# Computed product of resistivity and mean free path and density of states near the Fermi level for crystals of three elements

What we had here were 13 crystals of three elements, and for each of them we calculated the product of resistivity and mean free path and density of states near the Fermi level with PBEsol, using VASP.

```
crystal            resistivity × mean free path (×10⁻¹⁶ Ω m²)  DOS within 0.2 eV of the Fermi level (states/eV per atom)
TiTaW2 (Cmm2)                                             6.7                                                       1.12
FeCoNi2 (Pmmm)                                            7.4                                                       0.86
InNiAu2 (P4/mmm)                                          9.0                                                       0.55
Ni2SnBi (P-6m2)                                           9.8                                                       0.54
CaCo2P2 (I4/mmm)                                         13.0                                                       0.57
AgPtW2 (Pmm2)                                            13.1                                                       0.53
ScCo2Si2 (I4/mmm)                                        13.7                                                       0.51
ZrTi3N2 (Amm2)                                           13.8                                                       0.50
ZrTaC2 (P-4m2)                                           13.9                                                       0.35
AuSnSb (Pmn2_1)                                          16.5                                                       0.38
VWSi4 (Cmmm)                                             16.9                                                       0.33
Zr2GaSb3 (P-4m2)                                         21.8                                                       0.36
Na2PdH2 (I4/mmm)                                         51.4                                                       0.08
```

Of all the crystals, TiTaW2 had the highest density of states near the Fermi level, 1.12 states/eV per atom, and Na2PdH2 had the lowest density of states near the Fermi level, 0.08 states/eV per atom. We saw product of resistivity and mean free path run against density of states near the Fermi level in the main, so that a higher density of states near the Fermi level usually went with a smaller product of resistivity and mean free path. An exception we marked was CaCo2P2. Its density of states near the Fermi level of 0.57 states/eV per atom was higher than the 0.55 states/eV per atom of InNiAu2, but its product of resistivity and mean free path of 13.0 ×10⁻¹⁶ Ω m² came out larger than the 9.0 ×10⁻¹⁶ Ω m² of InNiAu2.